# Calculated ionisation energy and minimum direct gap for films with (100) faces

This table holds ionisation energy and minimum direct gap of 9 films with (100) faces, each computed with rev-vdW-DF2 using CP2K. The crystal structures had been relaxed with PBE before these calculations.

```
crystal         crystal structure             film  ionisation energy (eV)  minimum direct gap (eV)
YSc4N5(100)                  C2/m           18.8 Å                   4.105                     0.31
AlIn2AsP2(100)               Imm2            8.3 Å                   5.479                     1.38
BaClF(100)                 P4/nmm            8.9 Å                   6.538                     4.90
Si2Ge3Sn(100)              Pmn2_1  6.2 Å, H-capped                   4.907                     1.59
Sr2ZrSnO6(100)             P4/mbm            8.7 Å                   6.164                     2.02
Al2InP3(100)               Cmc2_1           12.0 Å                   5.821                     2.16
TlBiSeS(100)                 C2/m            7.5 Å                   4.514                     1.21
Si2Ge2SnC(100)               Imm2            3.8 Å                   5.078                     1.12
Al2O3(100)                   C2/m           17.4 Å                   7.013                     4.50
```

Al2O3(100) has the highest ionisation energy (7.013 eV), YSc4N5(100) the lowest (4.105 eV). As a rule, though not without exceptions, a crystal with a larger minimum direct gap also has a higher ionisation energy.

Not every pair follows this. For BaClF(100) the minimum direct gap is 4.90 eV, for Al2O3(100) it is 4.50 eV, yet the ionisation energy of BaClF(100), at 6.538 eV, is lower than the 7.013 eV of Al2O3(100). The mean ionisation energy is 6.104 eV among the 3 crystals that contain aluminium and 5.218 eV among the rest.